# Computed band gap, elastic constant C11 and volume per atom for crystals that contain magnesium

The table holds 9 crystals that contain magnesium with their band gap, elastic constant C11 and volume per atom, all calculated with r2SCAN+D4 using VASP 6.6.1.

\begin{tabular}{lrrrr}
\hline
crystal & structure & band gap (eV) & C11 (GPa) & volume per atom (Å³) \\
\hline
MgHgSe2 & P3m1 & 0.69 & 72.6 & 27.615 \\
MgCl2 & R-3m & 6.47 & 76.9 & 22.189 \\
MgHgTe2 & P3m1 & 0.64 & 59.5 & 34.237 \\
MgI2 & R-3m & 3.90 & 49.5 & 34.866 \\
MgS & zinc blende & 4.21 & 77.2 & 22.363 \\
MgO & zinc blende & 4.39 & 160.8 & 11.755 \\
MgSe & zinc blende & 3.38 & 64.4 & 25.937 \\
Mg4Te3Se & P3m1 & 2.66 & 61.3 & 31.396 \\
MgTe & zinc blende & 3.15 & 49.5 & 33.338 \\
\hline
\end{tabular}

The elastic constant C11 and the volume per atom tend to move in opposite directions in this table, although a few rows break the pattern. Compare MgHgSe2 and MgSe. The elastic constant C11 of MgHgSe2 is higher (72.6 GPa against 64.4 GPa), and still its volume per atom is larger (27.615 Å³ against 25.937 Å³). The series MgO 160.8 GPa, MgS 77.2 GPa, MgSe 64.4 GPa, MgTe 49.5 GPa shows the elastic constant C11 going down with each step down the group.